# Computed density and mean nearest-neighbour distance of crystals of space group P6_3/mmc

For 7 crystals of space group P6_3/mmc, I calculated the density and mean nearest-neighbour distance with PBEsol in VASP 6.6.1, and the results are in the table below. The mean atomic mass in the table is not a calculated result. It follows directly from the formula.

```json
[
  {"crystal": "NaF", "mean atomic mass (u)": 21, "density (g/cm³)": 2.318, "mean nearest-neighbour distance (Å)": 2.247},
  {"crystal": "In3Cu", "mean atomic mass (u)": 102, "density (g/cm³)": 7.748, "mean nearest-neighbour distance (Å)": 2.831},
  {"crystal": "Ti3Pb", "mean atomic mass (u)": 88, "density (g/cm³)": 8.140, "mean nearest-neighbour distance (Å)": 2.877},
  {"crystal": "Zr2TlC", "mean atomic mass (u)": 100, "density (g/cm³)": 9.162, "mean nearest-neighbour distance (Å)": 2.505},
  {"crystal": "TiNi3", "mean atomic mass (u)": 56, "density (g/cm³)": 8.270, "mean nearest-neighbour distance (Å)": 2.480},
  {"crystal": "Zr2TiC", "mean atomic mass (u)": 61, "density (g/cm³)": 5.957, "mean nearest-neighbour distance (Å)": 2.476},
  {"crystal": "ScRu2", "mean atomic mass (u)": 82, "density (g/cm³)": 8.632, "mean nearest-neighbour distance (Å)": 2.658}
]
```

Ti3Pb has the largest mean nearest-neighbour distance in the table, at 2.877 Å, and NaF the smallest, at 2.247 Å. On the whole, the mean atomic mass rises with the mean nearest-neighbour distance in this table.

Against this, Ti3Pb has a larger mean nearest-neighbour distance than In3Cu (2.877 Å against 2.831 Å), while its mean atomic mass is lower: 88 u against 102 u. Although Zr2TlC and TiNi3 are nearly matched in mean nearest-neighbour distance (2.505 Å and 2.480 Å), their mean atomic mass is quite different, 100 u for Zr2TlC and 56 u for TiNi3.